## Boron-doped crystals compared by density of states near the Fermi level, distance to the site's neighbours and change in volume per atom

Calculations with PBE in VASP supplied the density of states near the Fermi level, distance to the site's neighbours and change in volume per atom shown for the 10 boron-doped crystals in this table.

```
crystal   crystal structure                     defect  DOS within 0.4 eV of the Fermi level (states/eV per atom)  mean distance to neighbours (Å)  change in volume (%)
Hf5C2N3                C2/m  B-doped, cell of 30 atoms                                                      0.220                            2.311                   1.3
ZrHfCN                  R3m  B-doped, cell of 28 atoms                                                      0.242                            2.332                   0.8
Zr3HfN4               P-6m2  B-doped, cell of 32 atoms                                                      0.277                            2.317                   1.2
ZrHfTiN3               P3m1  B-doped, cell of 24 atoms                                                      0.350                            2.291                   1.6
WSiC2                P6_3mc  B-doped, cell of 32 atoms                                                      0.379                            2.103                   0.7
MoSiC2                 P3m1  B-doped, cell of 32 atoms                                                      0.422                            1.764                  -2.0
TaNb2CN2               P3m1  B-doped, cell of 24 atoms                                                      0.454                            2.259                   0.9
W3MoN4                   Cm  B-doped, cell of 24 atoms                                                      0.491                            2.213                   0.6
TaVC                   P3m1  B-doped, cell of 27 atoms                                                      0.551                            2.159                   0.6
Zr6CN3                   R3  B-doped, cell of 30 atoms                                                      0.591                            2.377                   1.3
```

At 1.6 %, the change in volume per atom of B-doped ZrHfTiN3 is the largest listed, whereas that of B-doped MoSiC2, at -2.0 %, is the smallest. On the whole, the change in volume per atom follows the distance to the site's neighbours. Where the distance to the site's neighbours is larger, the change in volume per atom is usually larger too. Not every pair follows it, however. For B-doped ZrHfCN the distance to the site's neighbours is 2.332 Å and for B-doped ZrHfTiN3 it is 2.291 Å, so B-doped ZrHfCN has the larger distance to the site's neighbours, but its change in volume per atom of 0.8 % is smaller than the 1.6 % found for B-doped ZrHfTiN3. The 7 crystals that contain nitrogen have a mean change in volume per atom of 1.1 %, while the remaining ones average -0.2 %.